Density of states near the Fermi level and net spin moment per atom across crystals of space group P3m1

Each row holds one of 13 crystals of space group P3m1, with its density of states near the Fermi level and net spin moment per atom as calculated by PBEsol in VASP.

| crystal | DOS within 0.2 eV of the Fermi level (states/eV per atom) | net moment per atom (μB) |
|---|---|---|
| Co3Ni2Ru | 1.158 | 0.934 |
| FeNiSbCl | 0.649 | 0.576 |
| AlCoPt | 0.844 | 0.167 |
| Co2Pt2SiGe | 0.677 | 0.176 |
| CdNiO2 | 0.541 | 0.503 |
| InCo3CuAg | 1.441 | 0.588 |
| FeCo8Ni | 0.952 | 1.536 |
| MnNiAsBr | 0.520 | 0.749 |
| CdCoO2 | 0.755 | 0.758 |
| Co4NiRh | 1.265 | 1.282 |
| MnCrSeS | 0.463 | 1.749 |
| TiCo3Cu4 | 0.712 | 0.566 |
| CoIrMo2 | 0.964 | 0.151 |

In these data, the net spin moment per atom does not follow the density of states near the Fermi level in any clear way. InCo3CuAg has the highest density of states near the Fermi level in the table, at 1.441 states/eV per atom, and MnCrSeS has the lowest, at 0.463 states/eV per atom. FeCo8Ni and CoIrMo2 match closely in density of states near the Fermi level (0.952 states/eV per atom against 0.964 states/eV per atom) and still differ clearly in net spin moment per atom (1.536 μB against 0.151 μB).